Formation energy and band gap of crystals that contain magnesium

For each of 11 crystals that contain magnesium, formation energy and band gap are given. These were obtained with PBE, run in VASP.

```
crystal,structure,formation energy (eV/atom),band gap (eV)
Mg14AlCd,P-6m2,-0.02,0.0
Mg2Ni3Pd3N2,P4mm,-0.12,0.0
Cs2Mg3SeN2,P6/mmm,-0.32,0.2
MgCuS2,P-6m2,-0.56,0.0
MgSn2Se2S,P-3m1,-0.66,0.0
MgZnCdHgSe4,Aem2,-0.68,0.6
Mg5ZnSe6,R3,-1.16,2.3
K2MgPbO4,F-43m,-1.32,1.2
Mg2Zn2Cd2SO5,Cm,-1.49,0.2
Mg3Zn3Al3GaO12,Cm,-2.29,2.4
Mg2GeO4,P-3m1,-2.30,3.3
```

Of all entries, Mg14AlCd has the highest formation energy (-0.02 eV/atom) and Mg2GeO4 the lowest (-2.30 eV/atom). A higher formation energy mostly goes with a smaller band gap here. Compare Cs2Mg3SeN2 (formation energy -0.32 eV/atom, band gap 0.2 eV) with MgSn2Se2S (formation energy -0.66 eV/atom, band gap 0.0 eV). Cs2Mg3SeN2 has the higher formation energy, yet the larger band gap. The 4 crystals that contain oxygen have a mean formation energy of -1.85 eV/atom, the others a mean of -0.50 eV/atom.